### Calculated density of states near the Fermi level and volume per atom of crystals that contain nickel

In a series of GPAW calculations with LDA, the density of states near the Fermi level and volume per atom were determined for 7 crystals that contain nickel, and the table summarizes the outcome.

\begin{tabular}{lrrr}
\hline
crystal & structure & DOS within 0.2 eV of the Fermi level (states/eV per atom) & volume per atom (Å³) \\
\hline
FeNi4PdPt2 & Pmmm & 1.21 & 11.9 \\
NiRu & CsCl type & 1.10 & 11.6 \\
LuNi2 & cubic Laves & 0.58 & 13.5 \\
Ni3Ge & Cu3Au type & 0.56 & 10.6 \\
Ti2NiMo & Heusler & 0.54 & 13.6 \\
YNi2 & cubic Laves & 0.48 & 14.2 \\
NiIr2Si6 & Immm & 0.25 & 14.3 \\
\hline
\end{tabular}

As a rule, though not without exceptions, the crystals with a larger volume per atom are those with a lower density of states near the Fermi level. An exception to the trend appears when FeNi4PdPt2 is compared with Ni3Ge. The volume per atom of FeNi4PdPt2, 11.9 Å³, is larger than that of Ni3Ge, 10.6 Å³, and still its density of states near the Fermi level is higher, 1.21 states/eV per atom against 0.56 states/eV per atom.